The table lists density of states near the Fermi level, surface energy and mean nearest-neighbour distance for 10 films with (110) faces, calculated with PBEsol in GPAW.

| crystal | crystal structure | film | DOS within 0.2 eV of the Fermi level (states/eV per atom) | surface energy (J/m²) | mean nearest-neighbour distance (Å) |
|---|---|---|---|---|---|
| Ca(110) | fcc | 17.4 Å | 1.35 | 0.60 | 3.8191 |
| ScNbGa2(110) | P4/mmm | 6.1 Å | 0.93 | 1.43 | 2.8200 |
| Ta(110) | bcc | 20.9 Å | 1.30 | 2.62 | 2.8082 |
| ZrWTe8(110) | P422 | 9.1 Å | 0.42 | 0.23 | 2.7985 |
| TiAl(110) | Pmmm | 4.7 Å | 1.33 | 1.55 | 2.6781 |
| Ir(110) | fcc | 16.3 Å | 1.14 | 3.31 | 2.6472 |
| Mo(110) | bcc | 11.1 Å | 0.83 | 3.18 | 2.6381 |
| MnZn(110) | CsCl type | 6.2 Å | 0.86 | 1.90 | 2.5428 |
| Ru2SiGe(110) | P4/mmm | 6.3 Å | 0.61 | 1.76 | 2.4940 |
| TaNbC2(110) | P4/mmm | 11.1 Å | 0.35 | 1.80 | 2.1667 |

Ca(110) has the largest mean nearest-neighbour distance in the table, 3.8191 Å, and TaNbC2(110) the smallest, 2.1667 Å. A larger mean nearest-neighbour distance tends to go with a higher density of states near the Fermi level in this set. The trend breaks for ScNbGa2(110) and TiAl(110). Although the mean nearest-neighbour distance of ScNbGa2(110) is larger, at 2.8200 Å against 2.6781 Å, its density of states near the Fermi level of 0.93 states/eV per atom is lower than the 1.33 states/eV per atom of TiAl(110). Another case is ZrWTe8(110) against MnZn(110). The mean nearest-neighbour distance is 2.7985 Å for ZrWTe8(110) and 2.5428 Å for MnZn(110), so ZrWTe8(110) has the larger mean nearest-neighbour distance. Its density of states near the Fermi level, however, is lower, at 0.42 states/eV per atom compared with 0.86 states/eV per atom for MnZn(110).